### Crystals that contain gallium and their calculated density, volume per atom and formation energy

For 11 crystals that contain gallium, the density, volume per atom and formation energy given here were obtained from PBE calculations carried out with GPAW 26.7.0. The densities here are likely slightly too low, as PBE usually gives volumes slightly larger than measured.

```
crystal            density (g/cm³)  volume per atom (Å³)  formation energy (eV/atom)
CsGaTe2 (C2/c)                4.36                43.573                      -0.747
Li2GaSb (Heusler)             4.43                19.240                      -0.407
LiGa (Fd-3m)                  4.09                15.559                      -0.315
Al2GaSbAs2 (P3m1)             4.24                25.797                      -0.315
AlGa5SbAs5 (P3m1)             4.84                24.906                      -0.309
GaInAsP (P3m1)                4.79                25.162                      -0.295
GaInAs2 (Cm)                  5.22                26.596                      -0.287
GaMo2C (P6_3/mmc)             8.48                13.399                      -0.178
GaAl3As4 (Pm-3m)              4.93                18.942                      -0.162
GaTlAu (Imma)                11.63                22.414                      -0.067
GaAg2 (P-62m)                 9.14                17.284                      -0.064
```

In general, a higher density goes along with a higher formation energy in this set. CsGaTe2 and LiGa go against this: CsGaTe2 has the higher density of the two (4.36 g/cm³ against 4.09 g/cm³), yet its formation energy is lower (-0.747 eV/atom against -0.315 eV/atom). CsGaTe2 and Li2GaSb have nearly the same density, 4.36 g/cm³ and 4.43 g/cm³, but clearly different values of the formation energy, -0.747 eV/atom and -0.407 eV/atom.